**Calculated density of states near the Fermi level and change in volume per atom of point defects in crystals that contain copper**

We calculate the density of states near the Fermi level and change in volume per atom of 10 point defects in crystals that contain copper with r2SCAN, using the unnamed code, and collect the results in the table below.

| crystal | crystal structure | defect | DOS within 0.4 eV of the Fermi level (states/eV per atom) | change in volume (%) |
|---|---|---|---|---|
| Cu4Pd | C2/m | Au-doped, cell of 30 atoms | 0.301 | 0.769 |
| Al4CuPt | R-3m | Cd-doped, cell of 24 atoms | 0.335 | 1.748 |
| LaInCu2 | Heusler | Pd-doped, cell of 32 atoms | 0.438 | 0.474 |
| AlCu | C2/m | Ni-doped, cell of 30 atoms | 0.196 | −0.545 |
| CuAu | P4/mmm | 12.5% Ag | 0.276 | −0.105 |
| Co2CuS4 | spinel | Bi-doped, cell of 28 atoms | 0.301 | 6.364 |
| Ni4CuAuSn2 | R-3m | 25% Fe | 0.612 | 2.149 |
| La2CuO4 | Cmce | 12.5% N | 0.225 | −1.586 |
| AlCuPt2 | P4/mmm | Sn-doped, cell of 32 atoms | 0.211 | 1.703 |
| Ti2Cu | I4/mmm | 20% Ni | 0.667 | −1.040 |

The change in volume per atom and the density of states near the Fermi level show no clear relation in this table. Bi-doped Co2CuS4 has the largest change in volume per atom in the table, 6.364 %, and La2CuO4 with 12.5% N has the smallest, −1.586 %.